## Point defects in crystals that contain palladium: gap between filled and empty levels and maximum shift of a host atom

We calculated the gap between filled and empty levels and maximum shift of a host atom of 7 point defects in crystals that contain palladium. The method was PBE, and the runs were done in Quantum ESPRESSO 7.5.

```
crystal    crystal structure                               defect  gap between filled and empty levels (eV)  max. shift of a host atom (Å)
PdTe2                   Pa-3    Te interstitial, cell of 25 atoms                                      0.00                            1.4
Cs2HgPdI6             I4/mmm         Hg vacancy, cell of 39 atoms                                      0.30                            0.6
YPdSb           half-Heusler         Sb vacancy, cell of 23 atoms                                      0.00                            0.1
Sr2PdO3                 Immm    Sr interstitial, cell of 31 atoms                                      0.09                            0.7
LaPd3Se4               Pm-3n  Pd-on-Se antisite, cell of 32 atoms                                      0.00                            0.1
Pd2TeSe3                P2_1  Pd-on-Te antisite, cell of 24 atoms                                      0.23                            0.9
BaPdF4                I4/mcm     H interstitial, cell of 25 atoms                                      0.54                            0.4
```

The maximum shift of a host atom and the gap between filled and empty levels do not track each other here. Knowing one tells you little about the other.